Calculated change in volume per atom and distance to the site's neighbours of point defects in crystals that contain selenium

For each of 11 point defects in crystals that contain selenium, the table shows the change in volume per atom and distance to the site's neighbours. These are calculated values (rVV10, the unnamed code).

| crystal | crystal structure | defect | change in volume (%) | mean distance to neighbours (Å) |
|---|---|---|---|---|
| TaSe2 | P-6m2 | Cl-doped, cell of 36 atoms | -0.48 | 2.599 |
| WMo3Te6Se2 | P3m1 | 16.7% Al | 1.33 | 2.697 |
| InSe | R3m | Sr-doped, cell of 28 atoms | 2.83 | 3.010 |
| SnSb2Te2Se2 | R3m | 25% Pb | 0.34 | 2.895 |
| WSe2 | P6_3/mmc | 25% Rh | 0.35 | 2.522 |
| TiSnSe4 | P3m1 | Cr-doped, cell of 24 atoms | -3.49 | 2.553 |
| W4Te7Se | Cm | 7.14% Sb | -0.32 | 2.803 |
| Hf3WSe8 | Pmm2 | As-doped, cell of 24 atoms | -0.40 | 2.661 |
| GeSe | Pnma | C-doped, cell of 32 atoms | -0.94 | 1.981 |
| NbWSe4 | P-6m2 | 6.25% P | -0.67 | 2.440 |
| Bi2Se3 | R-3m | Cl-doped, cell of 35 atoms | 0.61 | 3.208 |

The largest distance to the site's neighbours belongs to Cl-doped Bi2Se3 (3.208 Å), the smallest distance to the site's neighbours to C-doped GeSe (1.981 Å). The distance to the site's neighbours mostly goes up with the change in volume per atom. WSe2 with 25% Rh and As-doped Hf3WSe8 are an exception. WSe2 with 25% Rh has a larger change in volume per atom than As-doped Hf3WSe8 (0.35 % and -0.40 %), but a smaller distance to the site's neighbours (2.522 Å and 2.661 Å).